The following data cover 15 crystals that contain zinc. Their formation energy and mean nearest-neighbour distance were calculated with SevenNet-0, using SevenNet 0.13.0. The mean atomic mass is not a calculated result but follows from the formula.

```
crystal        structure  formation energy (eV/atom)  mean nearest-neighbour distance (Å)  mean atomic mass (u)
ZnAg2SnS4          I-42m                     -0.3851                                 2.44                  66.0
MgZnCd2O4           Pmma                     -1.4350                                 2.21                  47.3
MgZn4CdO6           P3m1                     -1.5672                                 2.01                  41.2
ZnHgO2             P-4m2                     -0.8152                                 2.08                  74.5
Zn4CdS5            I-4m2                     -0.7685                                 2.39                  53.4
Zn7HgTe2S6          P3m1                     -0.5877                                 2.41                  69.1
ZnPt3S5O            Amm2                     -0.3375                                 2.25                  82.7
ZnSnPb6Te5Se3       Amm2                     -0.4298                                 3.05                 143.9
Zn2Be2SeS3          P3m1                     -0.8407                                 2.23                  40.5
MgZnSe2             P3m1                     -0.9728                                 2.51                  61.9
ZnBe3SO3              Pm                     -1.8611                                 1.72                  21.6
Zn2GeSnO6             R3                     -1.5600                                 1.97                  41.8
MgZn2O3           Cmc2_1                     -1.8713                                 1.99                  33.8
CaMgZn2O4          P-42m                     -2.0615                                 2.05                  32.4
Zn2SiSnAs4          Ama2                     -0.1620                                 2.44                  72.2
```

The formation energy ranges from -2.0615 eV/atom for CaMgZn2O4 to -0.1620 eV/atom for Zn2SiSnAs4. Where the formation energy is higher, the mean atomic mass is generally higher too. The tendency does not hold for ZnAg2SnS4 and ZnHgO2. Here the crystal with the higher formation energy, ZnAg2SnS4 (-0.3851 eV/atom against -0.8152 eV/atom), has the lower mean atomic mass (66.0 u against 74.5 u). Averaged over the 8 crystals that contain oxygen, the formation energy is -1.4386 eV/atom. For the others the mean is -0.5924 eV/atom.